The table below lists the elastic constant C12, shear modulus and volume per atom of 15 crystals with the Heusler structure, calculated with PET-OMAD-S in UPET.

```
crystal,C12 (GPa),shear modulus (GPa),volume per atom (Å³)
ScGaAg2,93.85,16.2,17.1
LiHfPd2,122.61,17.8,15.6
LuPd2Pb,98.82,24.1,19.0
Mg2ZnAg,56.56,24.5,17.4
YInAu2,89.71,25.6,20.4
YInAg2,74.11,25.8,20.3
ScInAu2,102.20,29.6,18.6
MgScAg2,65.97,29.9,18.4
YInCu2,71.53,36.8,17.5
TiNi2Sn,149.28,39.7,13.8
Al2NiMo,138.91,49.3,13.3
TiAlNi2,140.53,65.0,12.4
AlGaCo2,149.22,88.9,11.3
VGaFe2,163.42,118.1,11.2
VAlFe2,136.88,129.6,11.2
```

In the series YInCu2 17.5 Å³, YInAg2 20.3 Å³, YInAu2 20.4 Å³, only one element changes, moving down its group, and the volume per atom goes up at every step. Crystals with a higher elastic constant C12 mostly have a smaller volume per atom. LuPd2Pb does not fit this tendency. Its elastic constant C12 is higher than that of Mg2ZnAg (98.82 GPa against 56.56 GPa), yet its volume per atom is larger (19.0 Å³ against 17.4 Å³).